**Calculated ionisation energy, minimum direct gap, surface energy and mean nearest-neighbour distance of films that contain aluminium**

Below are the ionisation energy, minimum direct gap, surface energy and mean nearest-neighbour distance of 7 films that contain aluminium, obtained from PBE calculations in VASP 6.6.1.

| crystal | crystal structure | film | ionisation energy (eV) | minimum direct gap (eV) | surface energy (J/m²) | mean nearest-neighbour distance (Å) |
|---|---|---|---|---|---|---|
| Al2BN3(100) | Cmc2_1 | 8.9 Å | 4.902 | 2.73 | 2.6 | 1.69 |
| ScAl2GaN4(010) | Cm | 4.9 Å | 4.805 | 1.74 | 1.7 | 1.87 |
| AlBPN(11-20) | P3m1 | 7.9 Å | 5.202 | 1.70 | 1.2 | 1.71 |
| Al2GaAsP2(11-20) | P3m1 | 7.9 Å | 5.458 | 1.48 | 0.8 | 2.37 |
| AlP(110) | zinc blende | 3.9 Å | 6.048 | 2.44 | 0.7 | 2.30 |
| Al3Ga2As5(11-20) | R3m | 6.1 Å | 5.213 | 0.47 | 0.7 | 2.47 |
| Al2PN(11-20) | P3m1 | 8.7 Å | 5.063 | 1.12 | 0.3 | 1.99 |

Ordered by ionisation energy, the crystals fall roughly into the same order of mean nearest-neighbour distance. One departure from this trend concerns AlP(110) and Al3Ga2As5(11-20). Although the ionisation energy of AlP(110) is higher (6.048 eV versus 5.213 eV), its mean nearest-neighbour distance is smaller (2.30 Å versus 2.47 Å). Although the ionisation energy is almost equal for the two crystals (5.202 eV for AlBPN(11-20), 5.213 eV for Al3Ga2As5(11-20)), they differ clearly in mean nearest-neighbour distance (1.71 Å against 2.47 Å).